Calculated elastic constant C44 and volume per atom of crystals of four elements

For 8 crystals of four elements, the elastic constant C44 and volume per atom were calculated with PBEsol. The calculations were run in VASP, and the results are collected in the table. Whether every one of these crystals can actually be made is not shown by such calculations, and some are known only on paper.

| crystal | C44 (GPa) | volume per atom (Å³) |
|---|---|---|
| HfNiRuSi2 (I-4m2) | 93.4 | 14.108 |
| ZnCd2SeS2 (P3m1) | 17.0 | 23.969 |
| Be2Cd2TeSe3 (P3m1) | 17.3 | 23.686 |
| MgCd5Te4Se2 (P3m1) | 11.1 | 32.021 |
| Na3LuCdSe4 (P-43m) | 9.3 | 28.002 |
| AlGa2InP4 (P-4m2) | 57.3 | 21.433 |
| Ca2CdSe2F2 (P-4m2) | 28.3 | 19.550 |
| Ti2TaWN2 (P4mm) | 99.9 | 12.034 |

Among the listed crystals, the volume per atom is largest for MgCd5Te4Se2, at 32.021 Å³, and smallest for Ti2TaWN2, at 12.034 Å³. When the crystals are compared by volume per atom, those with the larger values are mostly found to have a lower elastic constant C44. MgCd5Te4Se2 and Na3LuCdSe4 go against this. Although the volume per atom of MgCd5Te4Se2 (32.021 Å³) is larger than that of Na3LuCdSe4 (28.002 Å³), a higher elastic constant C44 is obtained for MgCd5Te4Se2: 11.1 GPa against 9.3 GPa. The 5 crystals that contain selenium have a mean volume per atom of 25.446 Å³, the others one of 15.858 Å³.